Volume per atom and density for a set of crystals that contain copper

The table below lists the volume per atom and density of 9 crystals that contain copper, as calculated with LDA in VASP. The column of mean atomic masses was derived from the formulas, not from the calculations.

| crystal | structure | mean atomic mass (u) | volume per atom (Å³) | density (g/cm³) |
|---|---|---|---|---|
| YAlCu | P-62m | 59.81 | 18.0 | 5.52 |
| CuI | CsCl type | 95.22 | 21.4 | 7.39 |
| CuPd | R-3m | 84.98 | 12.7 | 11.08 |
| ZrCu | CsCl type | 77.39 | 16.3 | 7.87 |
| CuO | Cc | 39.77 | 10.3 | 6.41 |
| Cu3AsSe4 | I-42m | 72.68 | 20.4 | 5.92 |
| ZnCu | CsCl type | 64.46 | 11.9 | 9.01 |
| CuPt | R-3m | 129.31 | 13.1 | 16.37 |
| MgCu2 | cubic Laves | 50.47 | 13.3 | 6.31 |

The density and the mean atomic mass are seen to rise together in most cases, so that crystals with a higher density tend to show a higher mean atomic mass. An exception to this is found in CuO and YAlCu. The density of CuO is higher (6.41 g/cm³ against 5.52 g/cm³), yet its mean atomic mass is lower, at 39.77 u compared with 59.81 u.

For YAlCu, the volume per atom is 18.0 Å³, whereas for CuO it is 10.3 Å³. This difference is large enough that YAlCu is the less dense crystal, even though its atoms are heavier on average. The same is observed for ZnCu relative to CuI: with 9.01 g/cm³ against 7.39 g/cm³, the density of ZnCu is higher, and yet its mean atomic mass is lower, at 64.46 u compared with 95.22 u. Although the atoms of CuI are heavier, CuI is the less dense of the two. This is explained by the volume per atom: 21.4 Å³ for CuI against 11.9 Å³ for ZnCu. Since density is mean atomic mass divided by volume per atom, the larger volume more than makes up for the heavier atoms. Of the crystals listed, CuPt has the highest density (16.37 g/cm³), while YAlCu has the lowest density (5.52 g/cm³).